Calculations with AM05 in SIESTA gave the effective hole mass and formation energy of 12 crystals of space group P3m1, which are listed in the table.

```
crystal	hole mass (mₑ)	formation energy (eV/atom)
InSbSe2	0.388	-0.1081
MgBeO2	1.270	-2.5098
GaBN2	0.700	-0.6948
Ga3As2P	0.112	-0.3545
MgZnO2	0.851	-2.0143
Rb2KTaNb2O9	1.606	-2.6122
Zn6Se5S	0.320	-0.6251
ZnCdPbSe3	0.627	-0.4361
ScBN2	0.963	-0.9701
MgZnSe2	0.354	-0.8789
Li3LaAsP	0.458	-1.0099
MgCd3Te2Se2	0.246	-0.5841
```

Crystals with a higher formation energy mostly had a smaller effective hole mass. InSbSe2 and MgCd3Te2Se2 went against this tendency. InSbSe2 had the higher formation energy (−0.1081 eV/atom against −0.5841 eV/atom), yet its effective hole mass (0.388 mₑ) was larger than that of MgCd3Te2Se2 (0.246 mₑ). InSbSe2 had the highest formation energy, at −0.1081 eV/atom, and Rb2KTaNb2O9 the lowest, at −2.6122 eV/atom.